Data on elastic constant C44, volume per atom, density and bulk modulus for crystals of three elements

For 14 crystals of three elements, the table reports elastic constant C44, volume per atom, density and bulk modulus. All entries come from Stillinger-Weber calculations run in LAMMPS 22 Jul 2025.

| crystal | structure | C44 (GPa) | volume per atom (Å³) | density (g/cm³) | bulk modulus (GPa) |
|---|---|---|---|---|---|
| Cd5HgTe6 | P3m1 | 17 | 33.9 | 6.23 | 42.57 |
| ZnCd3Te4 | P3m1 | 17 | 32.4 | 5.84 | 45.70 |
| Zn2HgTe3 | P3m1 | 15 | 30.0 | 6.58 | 49.16 |
| Zn2TeSe | P-4m2 | 37 | 25.6 | 5.46 | 75.15 |
| Zn2TeSe | I-42d | 39 | 25.6 | 5.47 | 74.71 |
| Zn3Te2S | I-4m2 | 32 | 25.5 | 5.25 | 76.51 |
| Zn2CdSe3 | P3m1 | 24 | 24.3 | 5.47 | 62.08 |
| Zn2TeS | R3m | 28 | 24.3 | 4.97 | 95.05 |
| Zn3CdSe4 | P-4m2 | 30 | 23.9 | 5.42 | 61.70 |
| Zn3CdSe4 | P3m1 | 24 | 23.9 | 5.42 | 62.51 |
| Zn6TeSe5 | P3m1 | 24 | 23.8 | 5.31 | 73.20 |
| Zn2HgS3 | I-4m2 | 21 | 21.5 | 5.51 | 76.74 |
| Zn3CdS4 | P-43m | 42 | 21.1 | 4.30 | 85.43 |
| Zn4CdS5 | R3m | 25 | 20.7 | 4.28 | 79.47 |

Values of elastic constant C44 range from 15 GPa for Zn2HgTe3 up to 42 GPa for Zn3CdS4. In general, a higher elastic constant C44 goes with a lower density in this table. Consider Zn2TeSe (I-42d) and Zn4CdS5. Although the elastic constant C44 of Zn2TeSe (I-42d) is higher (39 GPa against 25 GPa), its density is higher: 5.47 g/cm³ against 4.28 g/cm³. The 3 crystals that contain mercury have a mean elastic constant C44 of 18 GPa, the others one of 29 GPa.